This table gives calculated values of the band gap and electron affinity for 12 films with (11-20) faces. The calculations used HSE06 as implemented in VASP. The geometries come from an earlier relaxation with PBEsol.

| crystal | crystal structure | film | band gap (eV) | electron affinity (eV) |
|---|---|---|---|---|
| BN(11-20) | wurtzite | 6.4 Å | 5.0 | 2.3 |
| Tl2BrCl(11-20) | R-3m | 4.5 Å | 4.5 | 1.9 |
| ZnS(11-20) | wurtzite | 3.8 Å | 4.3 | 2.7 |
| ScAlN2(11-20) | P3m1 | 10.0 Å | 3.2 | 1.7 |
| Al4AsP3(11-20) | R3m | 3.9 Å | 2.9 | 3.5 |
| MgCdTeS(11-20) | R3m | 8.6 Å | 2.8 | 3.6 |
| Pb2SeS(11-20) | P3m1 | 4.2 Å | 1.9 | 3.2 |
| Ga2InAs2P(11-20) | P3m1 | 8.1 Å | 1.8 | 3.7 |
| HgSe(11-20) | wurtzite | 8.7 Å | 1.5 | 4.5 |
| AlGa2As3(11-20) | P3m1 | 10.1 Å | 1.4 | 4.1 |
| NaBiS2(11-20) | R-3m | 6.1 Å | 1.0 | 3.9 |
| GaTlAsP(11-20) | R3m | 6.2 Å | 1.0 | 4.4 |

On average, the band gap is 1.4 eV for the 3 crystals that contain gallium and 3.0 eV for the rest. The electron affinity and the band gap broadly move in opposite directions: where the electron affinity is larger, the band gap is mostly smaller. One counterexample is HgSe(11-20), whose electron affinity of 4.5 eV is larger than that of NaBiS2(11-20) (3.9 eV), although its band gap, 1.5 eV, is larger than the 1.0 eV of NaBiS2(11-20).